The following table gives calculated values of surface energy and mean nearest-neighbour distance for 9 films with (010) faces that contain molybdenum. All calculations used PET-OMat-S and were run in UPET.

| crystal | crystal structure | film | surface energy (J/m²) | mean nearest-neighbour distance (Å) |
|---|---|---|---|---|
| Ti3MoCN(010) | Imm2 | 4.2 Å | 1.82 | 2.022 |
| ZrMoP2(010) | Imm2 | 5.1 Å | 2.03 | 2.458 |
| TiCu2Mo(010) | Pmn2_1 | 9.6 Å | 1.28 | 2.505 |
| HfMoSi(010) | Pnma | 3.5 Å | 2.39 | 2.519 |
| FeMo(010) | Cmme | 8.3 Å | 2.47 | 2.535 |
| W5Mo(010) | Cmmm | 4.5 Å | 2.96 | 2.596 |
| TaWMo(010) | Fmm2 | 4.6 Å | 2.68 | 2.603 |
| WMo(010) | Cmmm | 6.7 Å | 3.04 | 2.681 |
| W3Mo2(010) | Fmmm | 6.7 Å | 3.06 | 2.681 |

Compare TiCu2Mo(010) and HfMoSi(010). Their mean nearest-neighbour distances are close (2.505 Å and 2.519 Å), while their surface energies are not (1.28 J/m² and 2.39 J/m²). A larger mean nearest-neighbour distance mostly goes with a higher surface energy in this table. Compare TiCu2Mo(010) and Ti3MoCN(010): the mean nearest-neighbour distance is 2.505 Å for TiCu2Mo(010) and 2.022 Å for Ti3MoCN(010), so TiCu2Mo(010) has the larger mean nearest-neighbour distance. Its surface energy, however, is lower: 1.28 J/m² against 1.82 J/m².